In the table below are the band gap and effective hole mass of 10 crystals that contain aluminium. These values were not taken from elsewhere but calculated by us with LDA in FLEUR. The structures used here were relaxed beforehand with PBE. We list the mean atomic mass only for reference, since it follows from the chemical formula and not from the calculations.

```
crystal	mean atomic mass (u)	band gap (eV)	hole mass (mₑ)
ScAl2BiO6 (R3)	40.39	2.9	1.641
AlGaAg2Te4 (I-4)	102.86	0.4	0.113
LaScAl2O6 (Imm2)	33.38	3.6	1.076
YSc2AlN4 (Cccm)	32.73	0.3	0.335
Al2CuAgS4 (I-4)	44.20	1.4	0.763
Lu2AlGaO6 (R3)	54.26	3.9	2.453
AlGa3In2N6 (C2/m)	45.82	0.5	0.597
Al4SbAsP2 (Pmm2)	45.82	0.5	0.370
Al3SbAs2 (P3m1)	58.76	0.4	0.193
AlInO3 (R3c)	37.96	2.2	2.618
```

There is a general tendency for the band gap to be larger where the effective hole mass is larger, even if not every crystal follows it. Against this trend, AlInO3 combines a larger effective hole mass than LaScAl2O6 (2.618 mₑ versus 1.076 mₑ) with a band gap that is smaller (2.2 eV versus 3.6 eV).